The table below lists the Poisson's ratio, maximum zone-centre phonon frequency without LO shift and minimum optical phonon frequency of 11 crystals that contain selenium. All values were calculated with PET-OMat-S+D3(BJ) in UPET.

| crystal | Poisson's ratio | max. phonon at Γ, no LO shift (cm⁻¹) | min. optical phonon at Γ (cm⁻¹) |
|---|---|---|---|
| Al8Se5S3 (P3m1) | 0.2464 | 469.06 | 16 |
| Mo4Te3SeS4 (Pm) | 0.2560 | 421.16 | 19 |
| Cd3PbSe4 (Cm) | 0.3610 | 193.97 | 26 |
| MoTeSe (P-6m2) | 0.2405 | 337.08 | 28 |
| Sb4Te2SeS3 (Pm) | 0.2735 | 254.02 | 34 |
| Bi5SbTe8Se (Cm) | 0.3023 | 150.63 | 35 |
| LaInSe3 (Pnma) | 0.3361 | 201.11 | 38 |
| In4Se3S (Cm) | 0.2601 | 267.82 | 40 |
| HfSn2SeS5 (Cm) | 0.2546 | 326.26 | 43 |
| Ga4SeC2S (I-4) | 0.2386 | 691.31 | 103 |
| SnSe2 (CdI2 type) | 0.2895 | 246.71 | 119 |

- As a rule, crystals with a higher maximum zone-centre phonon frequency without LO shift have a lower Poisson's ratio, though the rule does not hold in every case.
- We can see an exception when we compare Al8Se5S3 with MoTeSe. Al8Se5S3 has the higher maximum zone-centre phonon frequency without LO shift (469.06 cm⁻¹ against 337.08 cm⁻¹), and yet its Poisson's ratio of 0.2464 is higher than the 0.2405 of MoTeSe.
- If we pick out the 6 crystals that contain sulfur, their mean Poisson's ratio comes to 0.2549. The others have a mean Poisson's ratio of 0.3059.
- Of all the crystals in the table, Cd3PbSe4 has the highest Poisson's ratio, at 0.3610, and Ga4SeC2S has the lowest Poisson's ratio, at 0.2386.

Calculations of this kind do not tell us whether all of these crystals can actually be made. Some of them exist only on paper.